Below are 12 point defects in crystals that contain zinc. For each, the change in volume per atom, distance to the site's neighbours and maximum gap near the Fermi level were calculated with PBEsol, using GPAW 26.7.0.

```
crystal     crystal structure                                              defect  change in volume (%)  mean distance to neighbours (Å)  max. gap near the Fermi level (eV)
ZnHgS2                   P3m1                          Ag-doped, cell of 36 atoms                  -1.0                             2.43                               0.209
ZnCdSe2                  P3m1                                              25% Cl                   3.8                             2.58                               0.221
Zn3CdTeSe3                 Cm                                            16.7% Sb                   3.8                             2.86                               0.374
ZnCd2Se3                 P3m1                          Al-doped, cell of 36 atoms                   1.2                             2.47                               0.385
ZnCd5Se6                   R3                          In-doped, cell of 24 atoms                   1.3                             2.72                               0.398
ZnCd3Se4                 P3m1                          In-doped, cell of 32 atoms                   1.2                             2.65                               0.431
Zn2SeS                 P6_3mc                                               25% P                   0.1                             2.35                               0.557
Zn2CdHgS4                P3m1  6.25% As, +2.4% biaxial strain in the (0001) plane                   0.6                             2.47                               0.634
Cu2ZnSnS4                 I-4                                              25% Cl                   1.8                             2.59                               0.894
ZnTe                    I-4m2   6.25% Li, +1.5% biaxial strain in the (001) plane                  -0.1                             2.67                               1.232
MgZn2O3                 I-4m2                          La-doped, cell of 30 atoms                   4.9                             2.27                               1.363
ZnS               zinc blende                                             3.7% Br                   2.0                             2.61                               1.986
```

The maximum gap near the Fermi level spans a range from 0.209 eV for Ag-doped ZnHgS2 to 1.986 eV for ZnS with 3.7% Br. The table gives no sign of a clear link between the change in volume per atom and the maximum gap near the Fermi level. The mean maximum gap near the Fermi level is 0.394 eV among the 6 crystals that contain selenium. It is 1.053 eV among all other entries.